Calculated bulk modulus and longitudinal speed of sound for crystals that contain arsenic

MACE was used to calculate the bulk modulus and longitudinal speed of sound of 17 crystals that contain arsenic with MACE-MPA-0, and the results were entered in the table. Unlike the other columns, the mean atomic mass was derived from the formula rather than calculated.

```
crystal         structure  bulk modulus (GPa)  mean atomic mass (u)  longitudinal speed of sound (km/s)
Ti4AlAsC2           P-6m2                 152                 39.67                                 7.5
B5Sb2AsP2             R3m                 140                 43.44                                 6.7
Mg2Ge2AsP3             C2                  68                 45.21                                 5.5
InBAsN                R3m                  71                 53.64                                 4.2
InBAsN               P3m1                  73                 53.64                                 4.4
Al5SbAs4               Cm                  74                 55.64                                 5.6
Al4In3As3P4           R3m                  75                 57.22                                 5.5
Al3BSb2As2           Pmm2                  68                 60.64                                 4.9
Ga3As2P             I-4m2                  71                 65.00                                 5.1
AlGa2As3               Cc                  72                 65.20                                 5.0
Ga2BSbAs2           I-4m2                  64                 70.31                                 4.3
Al2Ga2In2SbAs5         C2                  58                 76.62                                 4.4
Al2Ga2Sb3As            Pm                  53                 79.20                                 4.4
GaIn3As3P            Amm2                  58                 83.74                                 4.2
AlGa2In2Sb2As3         Cm                  51                 86.44                                 4.1
Cd4As2Se            P-6m2                  39                 96.92                                 3.2
Al3In3Bi2SbAs3         Cm                  41                 99.16                                 3.3
```

Crystals with a higher bulk modulus tended to have a higher longitudinal speed of sound as well. The tendency did not hold for InBAsN (P3m1) and Mg2Ge2AsP3. With a higher bulk modulus (73 GPa against 68 GPa), InBAsN (P3m1) nevertheless had the lower longitudinal speed of sound of the two (4.4 km/s against 5.5 km/s).

InBAsN (R3m) and Al2Ga2In2SbAs5 likewise did not follow the tendency: with 71 GPa against 58 GPa, InBAsN (R3m) had the higher bulk modulus, while its longitudinal speed of sound was lower, at 4.2 km/s against 4.4 km/s for Al2Ga2In2SbAs5. Of the crystals listed, Ti4AlAsC2 had the highest longitudinal speed of sound, 7.5 km/s, and Cd4As2Se had the lowest longitudinal speed of sound, 3.2 km/s.